# Crystals that contain selenium: longitudinal speed of sound, volume per atom and transverse speed of sound

The following table reports calculated longitudinal speed of sound, volume per atom and transverse speed of sound for 16 crystals that contain selenium. The calculations were made with LDA, and CP2K was used throughout.

```
crystal      structure  longitudinal speed of sound (km/s)  volume per atom (Å³)  transverse speed of sound (km/s)
Hg2TeSe            R3m                                2.92                 31.00                              1.31
Hg5TeSe4         I-4m2                                3.00                 29.27                              1.32
Hg5Se2S3           R3m                                3.19                 26.09                              1.38
Cd4Te3Se          Amm2                                3.39                 31.99                              1.61
Ag2HgSnSe4       I-42m                                3.44                 26.62                              1.48
Pb3SeS2         I4/mmm                                3.64                 25.34                              2.07
CdSnTeSe        P4/mmm                                3.74                 26.08                              2.00
ZnCd2Se3          P3m1                                3.88                 25.55                              1.85
Cd2Sn2TeSe3     P4/mmm                                3.88                 24.87                              2.10
GeSb2Te2Se2       R-3m                                3.93                 26.09                              2.22
Cd5Se2S3         I-4m2                                3.99                 25.62                              1.82
Zn4Te3Se         P-43m                                4.05                 25.91                              2.17
SnSe         rock salt                                4.10                 25.52                              2.38
Ge2Sn2TeSe3     P4/mmm                                4.20                 24.60                              2.45
ZnInCuSe3           Cm                                4.24                 23.03                              2.13
FeSe2             Pnnm                                6.21                 15.71                              3.80
```

Of the crystals in the table, Cd4Te3Se has the largest volume per atom, at 31.99 Å³, and FeSe2 the smallest, at 15.71 Å³. A tendency is apparent: the longitudinal speed of sound is mostly lower in those crystals where the volume per atom is larger. The tendency does not hold for GeSb2Te2Se2 and Pb3SeS2. With a volume per atom of 26.09 Å³, GeSb2Te2Se2 lies above Pb3SeS2 at 25.34 Å³, yet the longitudinal speed of sound of GeSb2Te2Se2 is higher, with 3.93 km/s against 3.64 km/s. The mean volume per atom is 27.48 Å³ for the 8 crystals that contain tellurium, as against 24.19 Å³ for the rest of the table.